For 7 films with (110) faces, the density of states near the Fermi level and work function were computed with SIESTA using vdW-DF-cx. The values are collected in the table below. The crystal structures had been relaxed beforehand with PBE.

```
crystal       crystal structure                     film  DOS within 0.2 eV of the Fermi level (states/eV per atom)  work function (eV)
Hf5CN4(110)                I4/m                   15.3 Å                                                        0.3                 2.3
ScAg2(110)               I4/mmm                   12.6 Å                                                        0.7                 3.8
TiSiGe(110)                F222                    4.3 Å                                                        0.5                 3.7
TaC(110)              rock salt                    6.3 Å                                                        0.4                 4.1
CoN(110)            zinc blende                    6.0 Å                                                        0.8                 5.1
B3SbP2(110)                   –  10 Å, Sb at the surface                                                        0.2                 4.0
Ni2SiGe(110)               Pmm2                    9.1 Å                                                        0.3                 4.6
```

Across these crystals, work function and density of states near the Fermi level appear to vary independently of one another.